**Calculated values of mean nearest-neighbour distance and formation energy: crystals that contain titanium**

The following values of mean nearest-neighbour distance and formation energy for 11 crystals that contain titanium are calculated, not measured. The calculations used SevenNet-l3i5+D3(BJ) as implemented in SevenNet 0.13.0. Unlike the other columns, the mean atomic mass is fixed by the formula and was not calculated.

```
crystal           mean nearest-neighbour distance (Å)  mean atomic mass (u)  formation energy (eV/atom)
HfTiSe4 (Pc)                                   2.5681                  90.4                     -1.0750
TiSe2 (Pca2_1)                                 2.4961                  68.6                     -0.9541
Sr2ZrTiO6 (I4/m)                               2.1121                  41.0                     -3.2716
Sr2TiSnO6 (Pmm2)                               2.1063                  43.8                     -2.7701
SrTiO3 (P4mm)                                  2.0927                  36.7                     -3.2380
ZrTiPb2O6 (P4mm)                               2.0789                  64.9                     -2.4252
BaSrTi2O6 (Imm2)                               2.0726                  41.7                     -3.2022
CaTiO3 (I4/mcm)                                2.0460                  27.2                     -3.2197
CaTi2PbO6 (P4mm)                               2.0053                  43.9                     -2.7681
TiZn2PbO6 (R3)                                 1.9754                  48.2                     -1.7314
HfTi3O8 (C2/m)                                 1.9710                  37.5                     -3.1708
```

- The formation energy ranges from -3.2716 eV/atom for Sr2ZrTiO6 to -0.9541 eV/atom for TiSe2.
- Crystals with a higher mean atomic mass generally have a higher formation energy as well, though not without exception.
- Sr2ZrTiO6 and CaTiO3 run against this trend. The mean atomic mass of Sr2ZrTiO6 is higher (41.0 u versus 27.2 u), while its formation energy is lower (-3.2716 eV/atom versus -3.2197 eV/atom).
- Among the 4 crystals that contain strontium, the formation energy averages -3.1205 eV/atom. Among the remaining crystals it averages -2.1920 eV/atom.